Point defects in crystals that contain antimony: defect formation energy, maximum shift of a host atom and outward shift of the neighbours

The table lists the defect formation energy, maximum shift of a host atom and outward shift of the neighbours of 12 point defects in crystals that contain antimony, calculated with PBEsol in the unnamed plane-wave code.

| crystal | crystal structure | defect | defect formation energy (eV) | max. shift of a host atom (Å) | mean outward shift of neighbours (Å) |
|---|---|---|---|---|---|
| Sb4Te2SeS3 | – | Te-on-Sb antisite (site 1 of 4), sheet, cell of 20 atoms | 1.162 | 0.26 | 0.053 |
| NiSbSe | P2_13 | Ni-on-Se antisite, cell of 24 atoms | 2.070 | 0.43 | −0.066 |
| Al2SbAs | P3m1 | As-on-Al antisite (site 6 of 6), cell of 48 atoms | 1.391 | 0.13 | 0.117 |
| RbGaSbH | P3m1 | Ga-on-Sb antisite, cell of 36 atoms | 1.463 | 0.14 | −0.097 |
| GaIn5SbAs5 | P3m1 | Ga-on-In antisite (site 5 of 5), cell of 48 atoms | −0.078 | 0.14 | −0.127 |
| SnSb2Te4 | – | Te vacancy (6-fold site), sheet, cell of 27 atoms | 1.920 | 0.31 | −0.145 |
| K2NbSbO6 | Pmm2 | K-on-Sb antisite, cell of 40 atoms | 7.684 | 1.49 | 0.265 |
| GeSnSb4Te8 | P-1 | Ge-on-Sb antisite (site 2 of 2), cell of 28 atoms | 0.020 | 0.16 | −0.101 |
| ScPd6Sb | P4/mmm | Sb-on-Sc antisite, cell of 32 atoms | 1.876 | 0.04 | 0.014 |
| CoSbS | Pmn2_1 | S-on-Sb antisite, cell of 24 atoms | 0.204 | 0.22 | −0.138 |
| Ga2In2Sb3As | Cm | Ga vacancy (next to 4 Sb), cell of 31 atoms | 2.018 | 0.57 | −0.408 |
| LaScSb | I4/mmm | Sc-on-La antisite, cell of 30 atoms | 0.738 | 0.10 | −0.079 |

The outward shift of the neighbours is largest for the K-on-Sb antisite in K2NbSbO6 and smallest for the Ga vacancy in Ga2In2Sb3As, at 0.265 Å and −0.408 Å. Here the defect formation energy says little about the outward shift of the neighbours.

Defect energies are for neutral defects, with atoms exchanged with the pure elements.